Calculated density and mean nearest-neighbour distance: crystals of space group I-4m2

The table below collects the density and mean nearest-neighbour distance for 9 crystals of space group I-4m2, computed with PBE in CP2K. Whether all of these crystals can be made is not something these calculations show, and some are known only on paper.

\begin{tabular}{lrr}
\hline
crystal & density (g/cm³) & mean nearest-neighbour distance (Å) \\
\hline
Sc2GeTe4 & 5.41 & 2.916 \\
Sn4Pb & 5.90 & 2.912 \\
Sc2GeTe2Se2 & 5.08 & 2.804 \\
Al2BAs3 & 3.97 & 2.323 \\
TaAlO4 & 6.51 & 1.947 \\
NaCuPdH4 & 4.47 & 1.848 \\
LaTaSi2O8 & 5.78 & 1.755 \\
YTaSi2O8 & 5.60 & 1.731 \\
ScTaSi2O8 & 5.37 & 1.712 \\
\hline
\end{tabular}

- Of all the crystals here, TaAlO4 gives the highest density, 6.51 g/cm³, and Al2BAs3 the lowest density, 3.97 g/cm³.
- Sorting these crystals by density tells us nothing clear about their mean nearest-neighbour distance.
- Similar density doesn't mean similar mean nearest-neighbour distance, as Sc2GeTe4 (5.41 g/cm³) and ScTaSi2O8 (5.37 g/cm³) show with a mean nearest-neighbour distance of 2.916 Å and 1.712 Å respectively.
- For ScTaSi2O8 5.37 g/cm³, YTaSi2O8 5.60 g/cm³, LaTaSi2O8 5.78 g/cm³, where one element steps down a group, the density increases from each crystal to the next.
- The 4 crystals that contain tantalum have a mean density of 5.81 g/cm³, and the rest a mean of 4.97 g/cm³.